Table of change in volume per atom, distance to the site's neighbours and maximum gap near the Fermi level for point defects in crystals that contain sodium

For each of the 10 point defects in crystals that contain sodium below, the change in volume per atom, distance to the site's neighbours and maximum gap near the Fermi level were calculated with PBEsol, using GPAW.

| crystal | crystal structure | defect | change in volume (%) | mean distance to neighbours (Å) | max. gap near the Fermi level (eV) |
|---|---|---|---|---|---|
| CsRbNaScF6 | F-43m | Ba-doped, cell of 40 atoms | −1.45 | 2.8834 | 7.053 |
| NaGaS2 | I-42d | Li-doped, cell of 32 atoms | −1.04 | 2.6125 | 2.586 |
| NaH | rock salt | Cd-doped, cell of 32 atoms | −0.44 | 2.2838 | 2.132 |
| NaAgBr2 | R-3m | I-doped, cell of 28 atoms | 1.64 | 3.0123 | 1.966 |
| NaI | I4/mmm | Hg-doped, −1.2% biaxial strain in the (001) plane, cell of 32 atoms | 0.26 | 3.2214 | 1.849 |
| Na6ZnSe4 | P6_3mc | P-doped, cell of 44 atoms | 0.00 | 2.3249 | 1.317 |
| NaRhO2 | R-3m | 14.3% Mg, −3% biaxial strain in the (0001) plane | −1.53 | 2.1761 | 1.005 |
| Na2Ge3P3 | C2/m | Te-doped, cell of 48 atoms | 1.24 | 2.7026 | 0.956 |
| NaS | Cmcm | 6.25% Ca, +1.5% biaxial strain in the (11-20) plane | −0.43 | 2.7641 | 0.920 |
| Na2Mg2SbAs | Pmma | Se-doped, cell of 24 atoms | −0.88 | 3.0932 | 0.690 |

In this table there is no clear relation between the change in volume per atom and the maximum gap near the Fermi level. The maximum gap near the Fermi level is largest for Ba-doped CsRbNaScF6, at 7.053 eV, and smallest for Se-doped Na2Mg2SbAs, at 0.690 eV.